Crystals of two elements: bulk modulus and volume per atom

I ran 6 crystals of two elements through the unnamed plane-wave code at the r2SCAN+rVV10 level. The table gives their bulk modulus and volume per atom.

| crystal | structure | bulk modulus (GPa) | volume per atom (Å³) |
|---|---|---|---|
| Be2C | antifluorite | 208 | 6.7 |
| MgH2 | rutile | 52 | 10.0 |
| TaC | rock salt | 344 | 11.0 |
| ZrN | rock salt | 267 | 12.0 |
| Al2Cu | I4/mcm | 116 | 14.3 |
| TiAl3 | I4/mmm | 117 | 15.6 |

I see no clear link between bulk modulus and volume per atom in this table. Of all these crystals, TaC has the highest bulk modulus and MgH2 the lowest. The values are 344 GPa and 52 GPa.